# Results for crystals that contain zirconium: bulk modulus, Young's modulus, minimum optical phonon frequency and density

The bulk modulus, Young's modulus, minimum optical phonon frequency and density in this table rest on calculations with PBE in VASP 6.6.1 and cover 19 crystals that contain zirconium.

```json
[
  {"crystal": "Ba2ZrO4", "structure": "I4/mmm", "bulk modulus (GPa)": 106, "Young's modulus (GPa)": 144.3, "min. optical phonon at Γ (cm⁻¹)": 78.37, "density (g/cm³)": 5.87},
  {"crystal": "ZrTiPb2O6", "structure": "Cm", "bulk modulus (GPa)": 101, "Young's modulus (GPa)": 76.9, "min. optical phonon at Γ (cm⁻¹)": 29.87, "density (g/cm³)": 7.60},
  {"crystal": "Zr3GeO8", "structure": "Immm", "bulk modulus (GPa)": 192, "Young's modulus (GPa)": 237.8, "min. optical phonon at Γ (cm⁻¹)": 57.94, "density (g/cm³)": 5.35},
  {"crystal": "ZrWC2", "structure": "Pmm2", "bulk modulus (GPa)": 257, "Young's modulus (GPa)": 251.9, "min. optical phonon at Γ (cm⁻¹)": 115.09, "density (g/cm³)": 10.39},
  {"crystal": "ZrIr3", "structure": "Cu3Au type", "bulk modulus (GPa)": 271, "Young's modulus (GPa)": 384.8, "min. optical phonon at Γ (cm⁻¹)": 134.18, "density (g/cm³)": 17.62},
  {"crystal": "SrZrAg2S4", "structure": "Cmm2", "bulk modulus (GPa)": 41, "Young's modulus (GPa)": 50.7, "min. optical phonon at Γ (cm⁻¹)": 40.08, "density (g/cm³)": 4.79},
  {"crystal": "Zr2HfN3", "structure": "I4/mmm", "bulk modulus (GPa)": 255, "Young's modulus (GPa)": 382.0, "min. optical phonon at Γ (cm⁻¹)": 139.95, "density (g/cm³)": 9.30},
  {"crystal": "Zr2Co2SbP", "structure": "R3m", "bulk modulus (GPa)": 148, "Young's modulus (GPa)": 193.8, "min. optical phonon at Γ (cm⁻¹)": 122.66, "density (g/cm³)": 7.29},
  {"crystal": "ZrSiN2O", "structure": "Cc", "bulk modulus (GPa)": 126, "Young's modulus (GPa)": 127.7, "min. optical phonon at Γ (cm⁻¹)": 122.87, "density (g/cm³)": 3.46},
  {"crystal": "Zr4Co4Sb3As", "structure": "P-43m", "bulk modulus (GPa)": 138, "Young's modulus (GPa)": 196.9, "min. optical phonon at Γ (cm⁻¹)": 98.32, "density (g/cm³)": 7.85},
  {"crystal": "Zr2HfCN2", "structure": "I4mm", "bulk modulus (GPa)": 246, "Young's modulus (GPa)": 417.0, "min. optical phonon at Γ (cm⁻¹)": 143.53, "density (g/cm³)": 9.03},
  {"crystal": "ZrCoP", "structure": "half-Heusler", "bulk modulus (GPa)": 167, "Young's modulus (GPa)": 210.7, "min. optical phonon at Γ (cm⁻¹)": 254.60, "density (g/cm³)": 6.49},
  {"crystal": "Sr2ZrTiO6", "structure": "P4/mmm", "bulk modulus (GPa)": 158, "Young's modulus (GPa)": 240.8, "min. optical phonon at Γ (cm⁻¹)": -273.65, "density (g/cm³)": 5.09},
  {"crystal": "Zr3TiN2", "structure": "Amm2", "bulk modulus (GPa)": 179, "Young's modulus (GPa)": 235.9, "min. optical phonon at Γ (cm⁻¹)": 56.43, "density (g/cm³)": 6.34},
  {"crystal": "Zr8O13", "structure": "R-3", "bulk modulus (GPa)": 144, "Young's modulus (GPa)": 158.4, "min. optical phonon at Γ (cm⁻¹)": -77.68, "density (g/cm³)": 5.06},
  {"crystal": "ZrMoN2", "structure": "P-3m1", "bulk modulus (GPa)": 279, "Young's modulus (GPa)": 439.4, "min. optical phonon at Γ (cm⁻¹)": 168.90, "density (g/cm³)": 7.99},
  {"crystal": "ZrB2", "structure": "P6/mmm", "bulk modulus (GPa)": 239, "Young's modulus (GPa)": 526.6, "min. optical phonon at Γ (cm⁻¹)": 448.44, "density (g/cm³)": 6.07},
  {"crystal": "Ca2ZrTiO6", "structure": "P4/mmm", "bulk modulus (GPa)": 164, "Young's modulus (GPa)": 231.4, "min. optical phonon at Γ (cm⁻¹)": -205.45, "density (g/cm³)": 4.02},
  {"crystal": "ZrSiO4", "structure": "Cmmm", "bulk modulus (GPa)": 231, "Young's modulus (GPa)": 309.0, "min. optical phonon at Γ (cm⁻¹)": 144.36, "density (g/cm³)": 4.81}
]
```

The Young's modulus ranges from 50.7 GPa for SrZrAg2S4 to 526.6 GPa for ZrB2. A higher bulk modulus generally goes along with a higher Young's modulus in this table, although the trend is not strict.

Compared with ZrB2, ZrWC2 has a higher bulk modulus (257 GPa against 239 GPa) and still a Young's modulus that is lower (251.9 GPa against 526.6 GPa). A further exception involves ZrCoP and Sr2ZrTiO6: ZrCoP has the higher bulk modulus (167 GPa against 158 GPa), yet its Young's modulus of 210.7 GPa is lower than the 240.8 GPa of Sr2ZrTiO6. The table lists imaginary frequencies as negative numbers. Any such entry means that the structure is unstable in this form.